The values below are calculated, not measured. They give the distance to the site's neighbours and change in volume per atom of 10 point defects in crystals that contain cobalt, from EAM runs in LAMMPS.

| crystal | crystal structure | defect | mean distance to neighbours (Å) | change in volume (%) |
|---|---|---|---|---|
| Co | fcc | Ag-doped, cell of 27 atoms | 2.574 | 2.38 |
| CoPd | P3m1 | 6.25% Fe | 2.654 | 0.06 |
| TaCo2 | cubic Laves | 12.5% Mo | 2.850 | −0.05 |
| Co3Ni3Pt2 | Pmmm | 8.33% Pd | 2.605 | 1.47 |
| Fe3Co2Ni | P4/mmm | 8.33% Cu, −3% biaxial strain in the (001) plane | 2.473 | 0.32 |
| Co2Cu | P2/m | 8.33% Pd | 2.559 | 0.94 |
| Co2Ni9Pt | P4/mmm | 11.1% Cu | 2.508 | 0.60 |
| CoCu | P-3m1 | 16.7% Ag | 2.674 | 4.76 |
| CoNiPd2 | P4/mmm | 12.5% Cu | 2.663 | 0.14 |
| CoNiPt2 | Cmmm | 12.5% Fe | 2.622 | −0.07 |

For these crystals, the distance to the site's neighbours and the change in volume per atom do not seem to be related.